Calculated values of minimum direct gap and ionisation energy across sheets that contain calcium

For 6 sheets that contain calcium, we report the minimum direct gap and ionisation energy as obtained from calculations with r2SCAN, run in VASP. The crystal structures used here had already been relaxed with PBE before these calculations were run.

```
crystal   minimum direct gap (eV)  ionisation energy (eV)
CaHgH4O4                     2.34                     4.6
CaMgH4O4                     4.21                     5.0
CaSnO2                       2.33                     4.0
CaCdCl4                      4.77                     8.5
CaZnH4O4                     3.59                     4.6
CaCdH4O4                     3.54                     4.9
```

As a rule, though not without exceptions, the crystals whose minimum direct gap is larger are also those whose ionisation energy is higher. Set against CaCdH4O4, CaZnH4O4 breaks the pattern: with 3.59 eV its minimum direct gap is larger than the 3.54 eV of CaCdH4O4, but with 4.6 eV its ionisation energy is lower than the 4.9 eV of CaCdH4O4. The minimum direct gap ranges from 2.33 eV for CaSnO2 up to 4.77 eV for CaCdCl4.